Distance to the site's neighbours and change in volume per atom for a set of point defects in crystals that contain copper

Listed are 12 point defects in crystals that contain copper and their distance to the site's neighbours and change in volume per atom. The calculations used PBEsol and were carried out in GPAW.

```
crystal	crystal structure	defect	mean distance to neighbours (Å)	change in volume (%)
Cu4I3Cl	P-42m	8.33% S, −1% biaxial strain in the (001) plane	2.180	-2.05
SrCu2Sb2	P4/nmm	12.5% Bi	2.754	1.28
CuInS2	I-42d	25% Si	2.213	-2.55
CuAu2Sn3	P6_3/mmc	25% Ga	2.794	0.92
Cu3SbS4	I-42m	25% N	1.963	-11.19
Al2CuPt	P4/mmm	25% Ir	2.693	-0.77
Ga2Cu	P4/mmm	Si-doped, cell of 24 atoms	2.635	-0.30
YCu	CsCl type	Ag-doped, cell of 32 atoms	3.030	0.94
CuAu3	Cmmm	12.5% Pt	2.844	0.60
CuAg5Sn2	P2_1/m	25% Bi	3.008	2.43
ZnBe4Cu	F-43m	25% Pt	2.557	1.42
ZnCu2GeTe4	I-42m	Ga-doped, cell of 32 atoms	2.662	0.89
```

The distance to the site's neighbours is largest for Ag-doped YCu, at 3.030 Å, and smallest for Cu3SbS4 with 25% N, at 1.963 Å. The change in volume per atom mostly follows the distance to the site's neighbours. A larger distance to the site's neighbours usually comes with a larger change in volume per atom. Not every crystal fits. CuAu3 with 12.5% Pt has the larger distance to the site's neighbours (2.844 Å, against 2.557 Å for ZnBe4Cu with 25% Pt) but the smaller change in volume per atom (0.60 %, against 1.42 %).